## Crystals that contain zirconium compared by net spin moment per atom, formation energy and degree of spin polarisation near the Fermi level

Below are the net spin moment per atom, formation energy and degree of spin polarisation near the Fermi level of 9 crystals that contain zirconium. Each value was computed with PBEsol in CP2K 2026.2.

```
crystal,net moment per atom (μB),formation energy (eV/atom),degree of spin polarisation (%)
CaZrMn4Si4 (C2/m),0.7,-0.537,1.3
Zr3Co3SiGe2 (P-6),0.1,-0.696,10.9
SrZrFe4Ge4 (C2/m),0.8,-0.269,14.5
ZrHf2Cr2N5 (R3m),0.5,-1.465,20.5
ZrCrN2 (P4/mmm),0.8,-1.276,33.8
ZrHfVSe6 (P3m1),0.2,-0.812,40.1
ZrTi2CrC4 (C2/m),0.2,-0.600,46.1
ZrRuPb2O6 (R3m),0.2,-1.796,84.3
Sr2ZrRuO6 (I4/m),0.2,-2.649,94.4
```

As a rule, a higher formation energy goes with a lower degree of spin polarisation near the Fermi level, though not in every case. The tendency does not hold for ZrTi2CrC4 and ZrHf2Cr2N5. The formation energy of ZrTi2CrC4, -0.600 eV/atom, is higher than that of ZrHf2Cr2N5, -1.465 eV/atom, but its degree of spin polarisation near the Fermi level, 46.1 %, is higher than the 20.5 % of ZrHf2Cr2N5. The degree of spin polarisation near the Fermi level ranges from 1.3 % for CaZrMn4Si4 to 94.4 % for Sr2ZrRuO6.